**Computed Poisson's ratio and elastic constant C11 of crystals of space group P4/mmm that contain oxygen**

Here I collect 10 crystals of space group P4/mmm that contain oxygen and give their Poisson's ratio and elastic constant C11, each calculated with PET-OMat-S using UPET.

```
crystal,Poisson's ratio,C11 (GPa)
BaHfTi2O6,0.420,270
SrCuO2,0.255,234
PrAlSO2,0.271,230
CaFe2PbO6,0.259,224
HfVCu2O4,0.401,302
Ce2AlFeO6,0.176,228
SrLuFe2O5,0.287,233
SrLaFe2O5,0.310,196
NaNbSO2,0.259,360
Sr2VSbO6,0.258,249
```

- As far as this table goes, the elastic constant C11 does not follow the Poisson's ratio in any recognisable way.
- The Poisson's ratio of NaNbSO2 (0.259) is close to that of Sr2VSbO6 (0.258). Their elastic constants C11, however, differ clearly, at 360 GPa and 249 GPa.
- Of all the crystals here, BaHfTi2O6 has the highest Poisson's ratio (0.420), while Ce2AlFeO6 has the lowest (0.176).